The table below lists the maximum atomic spin moment and maximum gap near the Fermi level of 7 point defects in crystals that contain nitrogen. All values were calculated with mBJ in VASP 6.6.1. Structural relaxation preceded these calculations and was performed with PBE.

| crystal | crystal structure | defect | max. spin moment of an atom (μB) | max. gap near the Fermi level (eV) |
|---|---|---|---|---|
| Si3N4 | P31c | O-doped, cell of 28 atoms | 0.082 | 5.0 |
| LiSiNO | Pca2_1 | Cd-doped, cell of 32 atoms | 0.296 | 4.0 |
| Si3Ge3N8 | Cc | In-doped, cell of 28 atoms | 0.284 | 3.1 |
| AlN | rock salt | Pb-doped, cell of 54 atoms | 0.317 | 2.6 |
| Si2GeN4 | Pm | Sb-doped, cell of 28 atoms | 0.207 | 2.5 |
| GaN | wurtzite | Si-doped, cell of 36 atoms | 0.216 | 1.1 |
| Si2PbN4 | I-42d | Sb-doped, cell of 28 atoms | 0.154 | 0.9 |

Within this table, the maximum gap near the Fermi level and the maximum atomic spin moment show no clear relation to each other. The values of the maximum gap near the Fermi level span the interval between 0.9 eV, found for Sb-doped Si2PbN4, and 5.0 eV, found for O-doped Si3N4.